Calculations with r2SCAN in the unnamed plane-wave code supply the phonon-limited resistivity at 300 K, formation energy and c-axis Drude plasma energy of 8 crystals that contain antimony, and the table collects the results. While the other values are calculated, the mean atomic mass simply follows from the chemical formula of each crystal.

| crystal | resistivity from phonons at 300 K (μΩ cm) | formation energy (eV/atom) | c-axis Drude plasma energy (eV) | mean atomic mass (u) |
|---|---|---|---|---|
| Al2SbP (R-3m) | 20 | −0.147 | 5.752 | 51.7 |
| Mo2SbP (P-6m2) | 23 | −0.194 | 5.674 | 86.2 |
| Zr2AlSb3 (P-4m2) | 31 | −0.652 | 1.564 | 95.8 |
| Zr2CuSb3 (P-4m2) | 40 | −0.531 | 1.729 | 101.9 |
| Zr2GaSb3 (P-4m2) | 31 | −0.664 | 1.738 | 102.9 |
| MoSb (WC type) | 23 | 0.243 | 4.644 | 108.9 |
| ScHfSb (P4/nmm) | 44 | −0.767 | 2.102 | 115.1 |
| InAu2Sb (P-6m2) | 16 | −0.168 | 5.704 | 157.6 |

The c-axis Drude plasma energy ranges from 1.564 eV for Zr2AlSb3 up to 5.752 eV for Al2SbP, so these two crystals mark the lowest and the highest c-axis Drude plasma energy in the table. If we order the crystals by phonon-limited resistivity at 300 K, we see that those with a higher phonon-limited resistivity at 300 K mostly have a lower c-axis Drude plasma energy, though not in every case. Compare ScHfSb with Zr2AlSb3: ScHfSb has the higher phonon-limited resistivity at 300 K, 44 μΩ cm against 31 μΩ cm, while its c-axis Drude plasma energy of 2.102 eV is higher than the 1.564 eV of Zr2AlSb3. Grouping the table in two, the 3 crystals that contain zirconium reach a mean c-axis Drude plasma energy of 1.677 eV, and the other crystals one of 4.775 eV.